## Maximum shift of a host atom, outward shift of the neighbours, gap between filled and empty levels and defect formation energy of sulfur vacancies

Below you will find 9 sulfur vacancies, together with their maximum shift of a host atom, outward shift of the neighbours, gap between filled and empty levels and defect formation energy. These numbers were calculated using the unnamed code and PBE.

| crystal | crystal structure | defect | max. shift of a host atom (Å) | mean outward shift of neighbours (Å) | gap between filled and empty levels (eV) | defect formation energy (eV) |
|---|---|---|---|---|---|---|
| La4MgS6O | P6_3mc | S vacancy (3-fold site), cell of 23 atoms | 0.181 | -0.014 | 0.4 | 4.0 |
| Zn7HgSe2S6 | Cm | S vacancy (site 6 of 6), cell of 31 atoms | 0.708 | -0.056 | 1.4 | 3.4 |
| Al2S3 | P6_1 | S vacancy (site 2 of 3), cell of 29 atoms | 0.655 | -0.082 | 2.3 | 1.0 |
| Rb2MnS2 | Ibam | S vacancy, cell of 29 atoms | 0.122 | -0.085 | 0.1 | 4.0 |
| MgZn2S3 | R3m | S vacancy (site 1 of 6), cell of 35 atoms | 0.835 | -0.103 | 1.7 | 3.8 |
| SnPS3 | Pc | S vacancy (site 1 of 6), cell of 39 atoms | 1.105 | -0.223 | 2.0 | 0.9 |
| Cr2CdS4 | spinel | S vacancy, cell of 27 atoms | 1.060 | -0.253 | 0.6 | 2.7 |
| Li3PSe2S2 | P-42_1m | S vacancy, cell of 31 atoms | 0.708 | -0.453 | 2.0 | 1.2 |
| AlCuSeS | Cm | S vacancy, −2.25% biaxial strain in the (11-20) plane, cell of 35 atoms | 0.659 | -0.603 | 0.6 | 2.1 |

As a rule, crystals with a higher defect formation energy have a smaller gap between filled and empty levels, though there are exceptions. Compare the S vacancy in MgZn2S3 with the S vacancy in AlCuSeS. Although the S vacancy in MgZn2S3 has the higher defect formation energy of the two (3.8 eV and 2.1 eV), its gap between filled and empty levels of 1.7 eV is larger than the 0.6 eV of the S vacancy in AlCuSeS.

Each defect is neutral, and its energy is given for atoms exchanged with the pure elements.